Mean nearest-neighbour distance and band gap across crystals that contain bromine

The table lists the mean nearest-neighbour distance and band gap of 16 crystals that contain bromine, calculated with PBEsol in GPAW. Band gaps calculated with PBEsol are usually smaller than measured ones.

| crystal | structure | mean nearest-neighbour distance (Å) | band gap (eV) |
|---|---|---|---|
| BaBrF | P4/nmm | 2.89 | 4.69 |
| NaCaLaBr6 | P312 | 2.90 | 3.83 |
| Cs2Mg2I3Br3 | P-6m2 | 3.00 | 3.49 |
| SrBiBrO2 | Cmcm | 2.48 | 3.10 |
| CsAg2BrCl2 | Cmcm | 2.73 | 2.15 |
| KAgBr2 | P-3m1 | 2.96 | 2.11 |
| Cs2TeI3Br3 | R3m | 3.06 | 1.58 |
| Cs2PdBr3Cl | Amm2 | 2.71 | 1.45 |
| Ca2AsBr | R-3m | 2.95 | 1.31 |
| TaBrO2 | P4/mmm | 2.10 | 1.18 |
| CsAuBr2Cl | Cm | 2.69 | 0.29 |
| Ba2Hf2P3Br3 | P-6m2 | 2.79 | 0.00 |
| Ge4Sb2IBr | Cm | 2.83 | 0.00 |
| Rb2CdSnIBr5 | Pmmm | 3.02 | 0.00 |
| Rb2AgBiBr6 | P4/mmm | 2.95 | 0.00 |
| KSnPBr2 | P-6m2 | 2.77 | 0.00 |

The mean nearest-neighbour distance is largest for Cs2TeI3Br3 (3.06 Å) and smallest for TaBrO2 (2.10 Å). The mean nearest-neighbour distance does not follow the band gap in any clear way here.